Calculated band gap, mean nearest-neighbour distance and density of states near the Fermi level for films that contain arsenic

We used CP2K 2026.2 with LDA to calculate the band gap, mean nearest-neighbour distance and density of states near the Fermi level of 7 films that contain arsenic, and the table summarizes what came out.

```
crystal          crystal structure                     film  band gap (eV)  mean nearest-neighbour distance (Å)  DOS within 0.2 eV of the Fermi level (states/eV per atom)
In5As3N2(001)                    –   14 Å, N at the surface            0.0                                 2.48                                                        0.7
ZnCoAsBr(11-20)                R3m                    3.5 Å            0.0                                 2.33                                                        0.6
Ni3Sb2As4(111)                   –  10 Å, Sb at the surface            0.0                                 2.48                                                        0.6
AlAs(001)                        –   8 Å, Al at the surface            0.0                                 2.56                                                        0.6
Al2GaAs3(001)                 Immm                   16.8 Å            0.0                                 2.55                                                        0.5
AlGa2As3(001)                    –   8 Å, Ga at the surface            0.0                                 2.58                                                        0.5
AlSb2As3(001)                    –   8 Å, Sb at the surface            0.0                                 2.57                                                        0.4
```

The density of states near the Fermi level tends to run against the mean nearest-neighbour distance, being lower for most crystals whose mean nearest-neighbour distance is larger. In5As3N2(001) and ZnCoAsBr(11-20) go against this tendency: with a mean nearest-neighbour distance of 2.48 Å, In5As3N2(001) exceeds ZnCoAsBr(11-20) (2.33 Å) in this respect, yet its density of states near the Fermi level, 0.7 states/eV per atom, is higher than that of ZnCoAsBr(11-20), 0.6 states/eV per atom. A similar mean nearest-neighbour distance, 2.56 Å for AlAs(001) and 2.57 Å for AlSb2As3(001), does not mean a similar density of states near the Fermi level here: the values are 0.6 states/eV per atom and 0.4 states/eV per atom. At one end of the range sits AlGa2As3(001), whose mean nearest-neighbour distance is 2.58 Å, and at the other end sits ZnCoAsBr(11-20), with 2.33 Å.